Each row of the table is one of 12 silicon vacancies in crystals that contain carbon, with its density of states near the Fermi level, maximum shift of a host atom and defect formation energy as obtained from PBEsol calculations in the unnamed code.

| crystal | crystal structure | defect | DOS within 0.4 eV of the Fermi level (states/eV per atom) | max. shift of a host atom (Å) | defect formation energy (eV) |
|---|---|---|---|---|---|
| Si6GeC5 | Cm | Si vacancy (site 4 of 6), cell of 35 atoms | 0.18 | 1.2 | 4.587 |
| Si9GeC2 | Cm | Si vacancy (site 9 of 9), cell of 23 atoms | 0.23 | 0.8 | 2.035 |
| Si4C | C2/m | Si vacancy (site 2 of 4), cell of 29 atoms | 0.16 | 0.7 | 0.775 |
| Si7C | Cm | Si vacancy (site 6 of 7), −0.75% biaxial strain in the (001) plane, cell of 31 atoms | 0.22 | 0.6 | 2.388 |
| Si4Ge3SnC2 | Cm | Si vacancy (site 3 of 4), cell of 29 atoms | 0.21 | 0.5 | 2.694 |
| NbSi3C4 | P3m1 | Si vacancy (site 3 of 3), cell of 31 atoms | 0.29 | 0.5 | 6.196 |
| Si4GeC2 | R3m | Si vacancy (site 1 of 8), cell of 41 atoms | 0.19 | 0.4 | −0.855 |
| WSiC2 | P6_3mc | Si vacancy, cell of 31 atoms | 0.36 | 0.3 | 4.330 |
| Nb2WSi3C6 | P3m1 | Si vacancy (site 1 of 3), cell of 47 atoms | 0.31 | 0.3 | 5.825 |
| TiWSi3C5 | P3m1 | Si vacancy (site 3 of 3), cell of 39 atoms | 0.29 | 0.2 | 5.310 |
| Zr2SiC | Pmc2_1 | Si vacancy, cell of 31 atoms | 0.40 | 0.2 | 1.570 |
| TaSi3C4 | Cm | Si vacancy (site 1 of 3), cell of 23 atoms | 0.31 | 0.2 | 2.100 |

Across most of the table, the crystals with a larger maximum shift of a host atom are the ones with a lower density of states near the Fermi level. This does not hold for the Si vacancy in Si9GeC2 and the Si vacancy in Si4GeC2. Although the Si vacancy in Si9GeC2 has the larger maximum shift of a host atom of the two (0.8 Å against 0.4 Å), its density of states near the Fermi level is higher, at 0.23 states/eV per atom against 0.19 states/eV per atom. The Si vacancy in WSiC2 and the Si vacancy in TiWSi3C5 also depart from the tendency: the maximum shift of a host atom is larger for the Si vacancy in WSiC2 (0.3 Å) than for the Si vacancy in TiWSi3C5 (0.2 Å), whereas the density of states near the Fermi level is higher for the Si vacancy in WSiC2 (0.36 states/eV per atom) than for the Si vacancy in TiWSi3C5 (0.29 states/eV per atom). The 4 crystals that contain germanium have a mean maximum shift of a host atom of 0.7 Å, against 0.4 Å for the rest. All defects considered here are neutral. Their energies refer to atoms exchanged with the pure elements.